Computed formation energy, lattice parameter a and minimum optical phonon frequency across crystals of space group Im-3 that contain antimony

For 7 crystals of space group Im-3 that contain antimony, the formation energy, lattice parameter a and minimum optical phonon frequency shown below come from calculations with PET-OMat-S, run in UPET 0.3.1.

<table>
<tr><th>crystal</th><th>formation energy (eV/atom)</th><th>a (Å)</th><th>min. optical phonon at Γ (cm⁻¹)</th></tr>
<tr><td>NiSb3</td><td>-0.14</td><td>9.24</td><td>60</td></tr>
<tr><td>CoSb3</td><td>-0.17</td><td>9.11</td><td>77</td></tr>
<tr><td>FeSb3</td><td>-0.02</td><td>9.19</td><td>68</td></tr>
<tr><td>RhSb3</td><td>-0.38</td><td>9.37</td><td>71</td></tr>
<tr><td>CaCu4Sb12</td><td>-0.02</td><td>9.54</td><td>-52</td></tr>
<tr><td>NaCo4Sb12</td><td>-0.19</td><td>9.17</td><td>69</td></tr>
<tr><td>NaNi4Sb12</td><td>-0.16</td><td>9.29</td><td>48</td></tr>
</table>

As a rule, the formation energy falls as the minimum optical phonon frequency rises in this table. Not every pair fits. With a minimum optical phonon frequency of 68 cm⁻¹, FeSb3 is ahead of NaNi4Sb12 at 48 cm⁻¹, but its formation energy of -0.02 eV/atom is higher than the -0.16 eV/atom of NaNi4Sb12. Where a frequency in this table carries a minus sign, it stands for an imaginary frequency. That is the signal that this arrangement of atoms is not a stable one.